## Computed density of states near the Fermi level and defect formation energy of selected palladium vacancies

We calculated the density of states near the Fermi level and defect formation energy of 10 palladium vacancies with r2SCAN in VASP 6.6.1, and the table summarizes the results.

```
crystal   crystal structure                                                defect  DOS within 0.4 eV of the Fermi level (states/eV per atom)  defect formation energy (eV)
Pd2Si                  Pnma            Pd vacancy (4-fold site), cell of 23 atoms                                                      0.197                           1.7
Pd5PtSi3               Amm2            Pd vacancy (site 1 of 3), cell of 35 atoms                                                      0.219                           1.5
Pd6Si2Ge              P-62m            Pd vacancy (4-fold site), cell of 26 atoms                                                      0.231                           1.3
ThPd3              P6_3/mmc            Pd vacancy (site 1 of 2), cell of 31 atoms                                                      0.250                           1.9
MnPd5Si              P4/mmm           Pd vacancy (11-fold site), cell of 27 atoms                                                      0.354                           1.7
LiPd2Ge             Heusler                          Pd vacancy, cell of 31 atoms                                                      0.384                           0.6
CaPdPb                P-62m  Pd vacancy (next to 3 Ca and 6 Pb), cell of 26 atoms                                                      0.454                           1.3
MnPd              CsCl type                          Pd vacancy, cell of 31 atoms                                                      0.474                           0.7
NbCuPd6              P4/mmm  Pd vacancy (next to 4 Nb and 8 Pd), cell of 31 atoms                                                      0.678                           1.6
Hf2Pd          antifluorite                          Pd vacancy, cell of 23 atoms                                                      1.191                           3.0
```

The Pd vacancy in Hf2Pd has the highest density of states near the Fermi level in the table (1.191 states/eV per atom), and the Pd vacancy in Pd2Si the lowest (0.197 states/eV per atom). We see no clear trend connecting the density of states near the Fermi level to the defect formation energy here.